# Data set: density and mean nearest-neighbour distance of crystals that contain selenium

VASP was used with rSCAN to calculate the density and mean nearest-neighbour distance of the 13 crystals that contain selenium tabulated below. The column giving mean atomic mass is obtained from each formula and is not an outcome of the calculations.

| crystal | structure | density (g/cm³) | mean atomic mass (u) | mean nearest-neighbour distance (Å) |
|---|---|---|---|---|
| SnPb3Se4 | P4/mmm | 7.617 | 132.02 | 3.0459 |
| CdHgTeSe | P3m1 | 6.639 | 129.89 | 2.7138 |
| WSe3 | ReO3 type | 5.925 | 105.19 | 2.4518 |
| SnSe | rock salt | 6.039 | 98.84 | 3.0066 |
| ReWMoSe9 | P3m1 | 5.287 | 98.06 | 2.2905 |
| Sn2SeS | R-3m | 5.618 | 87.11 | 2.9336 |
| YSe | rock salt | 5.854 | 83.94 | 2.8769 |
| Sn5SeS4 | I4/mmm | 5.324 | 80.08 | 2.8664 |
| GeSe2 | Pbcn | 5.185 | 76.86 | 2.4942 |
| ZnSe | rock salt | 6.384 | 72.18 | 2.6578 |
| SrAl2Se4 | Cccm | 4.012 | 65.35 | 2.5116 |
| MgSe2 | P6_3/mmc | 4.091 | 60.75 | 2.4954 |
| MgSe | wurtzite | 3.280 | 51.64 | 2.5686 |

The highest density in the table belongs to SnPb3Se4 (7.617 g/cm³), and the lowest to MgSe (3.280 g/cm³). On the whole, density and mean atomic mass rise together: where the density is higher, the mean atomic mass tends to be higher as well. The trend does not hold for ZnSe and ReWMoSe9. Although ZnSe has the higher density of the two (6.384 g/cm³ versus 5.287 g/cm³), its mean atomic mass of 72.18 u is lower than that of ReWMoSe9 (98.06 u). The volume per atom of ReWMoSe9 is 30.800 Å³, compared with 18.774 Å³ for ZnSe. That difference outweighs the heavier atoms of ReWMoSe9, which is why ReWMoSe9 ends up the less dense of the two.